Maximum shift of a host atom, defect formation energy and outward shift of the neighbours for a set of point defects in crystals that contain platinum

So far, 14 point defects in crystals that contain platinum have been calculated with PET-OMat-S in UPET 0.3.1, and their maximum shift of a host atom, defect formation energy and outward shift of the neighbours are listed in the table.

```
crystal     crystal structure                                                                defect  max. shift of a host atom (Å)  defect formation energy (eV)  mean outward shift of neighbours (Å)
SrPt3P                 P4/nmm                                          Sr vacancy, cell of 29 atoms                           0.18                          3.71                                   0.0
Al3CuPt                  P3m1  Pt vacancy, +2% biaxial strain in the (0001) plane, cell of 44 atoms                           0.18                          3.39                                  -0.1
GaPt                    P2_13                                   Pt-on-Ga antisite, cell of 32 atoms                           0.17                          2.53                                   0.1
Pt2W                     Immm                                          Pt vacancy, cell of 26 atoms                           0.14                          2.48                                   0.0
InPt5Pb                P4/mmm                                          In vacancy, cell of 27 atoms                           0.09                          2.30                                  -0.1
Al6Pt6W                    Cm                            Al vacancy (site 1 of 4), cell of 25 atoms                           0.14                          1.84                                  -0.1
Pt3Ru5                   Pmm2                            Ru vacancy (site 1 of 5), cell of 31 atoms                           0.06                          1.76                                   0.0
TiPt8                  I4/mmm                 Pt vacancy (next to 11 Pt and 1 Ti), cell of 26 atoms                           0.08                          1.55                                   0.0
TiPtSi                   Pnma                                   Pt-on-Si antisite, cell of 24 atoms                           0.23                          1.41                                   0.0
PtRh                   P4/mmm                                          Pt vacancy, cell of 31 atoms                           0.07                          1.40                                  -0.1
NiPtSi           half-Heusler                                          Ni vacancy, cell of 23 atoms                           0.04                          1.11                                   0.0
Al4CuPtIr2                 Pm                                          Cu vacancy, cell of 31 atoms                           0.06                          0.75                                   0.0
PtSnSeS3                 Ima2            Se-on-S antisite (next to 2 Pt and 1 Sn), cell of 24 atoms                           0.05                          0.03                                   0.0
Li2Ga4PtRh               R-3m                                   Rh-on-Li antisite, cell of 32 atoms                           0.05                         -0.15                                   0.0
```

Crystals with a higher defect formation energy mostly have a larger maximum shift of a host atom as well, though not in every case. The trend does not hold for the Pt vacancy in Pt2W and the Pt-on-Si antisite in TiPtSi. Although the Pt vacancy in Pt2W has the higher defect formation energy (2.48 eV against 1.41 eV), its maximum shift of a host atom is smaller: 0.14 Å against 0.23 Å.

Each defect is neutral, and its energy is for atoms exchanged with the pure elements.